A look at density of states near the Fermi level and work function in sheets that contain niobium

What follows are the calculated density of states near the Fermi level and work function of 16 sheets that contain niobium. The method was LDA, and the program was GPAW. The atomic positions and cells come from an earlier relaxation with PBE+D3(BJ).

```
crystal	form	DOS within 0.2 eV of the Fermi level (states/eV per atom)	work function (eV)
TaNbSe2S2	2 layers	0.5	5.279
ScNbSe2S2	2 layers	0.2	5.997
NbMoSe2S2	2 layers	0.5	5.947
NbFeTe3	2 layers	0.5	4.936
NbSnSe2S2	single layer	0.4	5.770
NbIN	turned 180°, I over N	0.6	3.941
NbWS4	4 layers	0.5	6.282
Nb2SnS6	2 layers	0.3	5.948
NbWSe4	2 layers	0.6	5.673
NbSbSe4	single layer	0.2	5.553
NbW2S6	2 layers	0.4	6.115
NbMoS4	single layer	0.5	6.296
NbS2	turned 180°, S over Nb	0.8	6.388
NbSnS4	2 layers	0.4	5.992
NbMoSe4	single layer	0.7	5.748
Nb2PdS6	2 layers	0.2	5.907
```

The work function is largest for NbS2 (6.388 eV) and smallest for NbIN (3.941 eV). In this table, the work function and the density of states near the Fermi level show no clear relation. The 11 crystals that contain sulfur have a mean work function of 5.993 eV. The others average 5.170 eV.